The table below lists the shear modulus, longitudinal speed of sound and Debye temperature of 10 crystals that contain oxygen, which I calculated with PBEsol in CP2K 2026.2.

| crystal | structure | shear modulus (GPa) | longitudinal speed of sound (km/s) | elastic Debye temperature (K) |
|---|---|---|---|---|
| Ba3GaO | Pm-3m | 19.95 | 3.49 | 205 |
| SnSO | P2_13 | 16.39 | 4.54 | 227 |
| RbIO3 | R3m | 20.59 | 3.42 | 260 |
| Lu2O3 | P-3m1 | 48.50 | 4.65 | 310 |
| ZrPb2O6 | P-3m1 | 58.08 | 4.88 | 367 |
| HfSO | P2_13 | 63.99 | 5.32 | 373 |
| Ba2ZrSnO6 | P4/mmm | 95.55 | 6.48 | 514 |
| Sr2HfGeO6 | Fm-3m | 109.51 | 6.75 | 564 |
| WO3 | ReO3 type | 135.21 | 7.77 | 606 |
| RuO2 | Pa-3 | 161.40 | 8.20 | 713 |

- Where the shear modulus is higher, the Debye temperature is mostly higher as well.
- Compare Ba3GaO and SnSO. The shear modulus is 19.95 GPa for Ba3GaO and 16.39 GPa for SnSO, the Debye temperature 205 K and 227 K. Here the crystal with the higher shear modulus has the lower Debye temperature, contrary to the trend.
- If we sort the table by shear modulus, SnSO comes at one end with 16.39 GPa and RuO2 at the other with 161.40 GPa.